## Crystals that contain scandium: effective electron mass and band gap

The table lists the effective electron mass and band gap of 11 crystals that contain scandium, as calculated with PBE in SIESTA.

```
crystal            electron mass (mₑ)  band gap (eV)
ScInO3 (Cm)                       0.3           2.10
Y2ScGaN4 (P-42m)                  0.3           0.54
ScGaN2 (Pna2_1)                   0.6           3.27
ScGaN2 (Pmc2_1)                   0.3           2.42
Sc2PbSe4 (Pnma)                   0.6           1.22
Y2ScAlO6 (P4/mmm)                 0.5           2.40
La5ScO9 (P3m1)                    1.7           3.26
ScIn3N4 (Cm)                      0.1           0.69
ScAlO3 (R3c)                      3.3           4.67
Sc3InO6 (Cm)                      0.6           3.25
LuYSc2O6 (P4/mmm)                 0.5           2.49
```

Crystals with a larger effective electron mass tend to have a larger band gap as well. An exception is formed by Sc2PbSe4 and ScGaN2 (Pmc2_1): the effective electron mass of Sc2PbSe4 (0.6 mₑ) is larger than that of ScGaN2 (Pmc2_1) (0.3 mₑ), yet its band gap (1.22 eV) is smaller than that of ScGaN2 (Pmc2_1) (2.42 eV). Among the crystals listed, ScAlO3 has the largest band gap, at 4.67 eV, and Y2ScGaN4 the smallest, at 0.54 eV. The 6 crystals that contain oxygen have a mean band gap of 3.03 eV, the others one of 1.63 eV.